## Data set: band gaps of crystals of space group C222 that contain oxygen

The data set covers 9 crystals of space group C222 that contain oxygen. Their band gaps are computed values, from r2SCAN+rVV10 calculations run in VASP. Geometry relaxation was done separately with PBEsol, and the resulting structures were used as they stood. Mean atomic masses are included for reference and are derived from the formulae, not from the calculations.

| crystal | band gap (eV) | mean atomic mass (u) |
|---|---|---|
| Si2CO6 | 6.477 | 18.2 |
| Si2SnO6 | 3.874 | 30.1 |
| Ti2NbVO8 | 0.000 | 30.6 |
| MgZn5O6 | 1.509 | 37.3 |
| HfTi3O8 | 2.724 | 37.5 |
| ZrHfTi2O8 | 2.676 | 41.1 |
| Zr2HfTiO8 | 3.477 | 44.7 |
| Zr3HfO8 | 4.589 | 48.3 |
| Hf2SnO6 | 4.161 | 63.5 |

The values of band gap span from 0.000 eV (Ti2NbVO8) up to 6.477 eV (Si2CO6). Across these entries, band gap does not follow mean atomic mass in any obvious way. The 4 crystals that contain titanium have a mean band gap of 2.219 eV. For the remaining entries the mean is 4.122 eV. Although their mean atomic mass is almost identical, 30.1 u for Si2SnO6 and 30.6 u for Ti2NbVO8, the two differ markedly in band gap: 3.874 eV against 0.000 eV.